For 15 crystals that contain strontium, maximum atomic spin moments as calculated with PBE using FLEUR MaX-R8.1. Before these calculations, all structures were relaxed with PBEsol. Mean atomic mass follows from the formula, not from the calculations.

```
crystal,max. spin moment of an atom (μB),mean atomic mass (u)
Sr2MnAlO6 (P4/mmm),2.04,35
SrMnCO2 (Pmmm),1.82,37
SrCaFe2O4 (P4/mmm),2.63,38
SrMnO3 (I4/mcm),2.30,38
Sr2MnCoO6 (P4/mmm),2.37,39
Sr2FeCoO6 (Fm-3m),2.62,39
SrEuTi2O6 (Fm-3m),6.59,43
Sr2CrCuO4 (P4/mmm),2.84,44
SrCeAlO4 (I4mm),0.91,46
Sr2ZrRuO6 (C2/m),1.25,46
Sr2RuSnO6 (C2/m),1.24,49
BaSrZrRuO6 (F-43m),1.24,51
Sr2CrAuO4 (P4/mmm),3.03,61
SrMn2As2 (P-3m1),3.36,69
SrEu (Cmmm),6.93,120
```

The largest maximum atomic spin moment belongs to SrEu at 6.93 μB, the smallest maximum atomic spin moment to SrCeAlO4 at 0.91 μB. Here, knowing mean atomic mass says little about maximum atomic spin moment.

Not all crystals listed here are necessarily possible to make. Some exist only on paper, and calculations like these do not settle the question.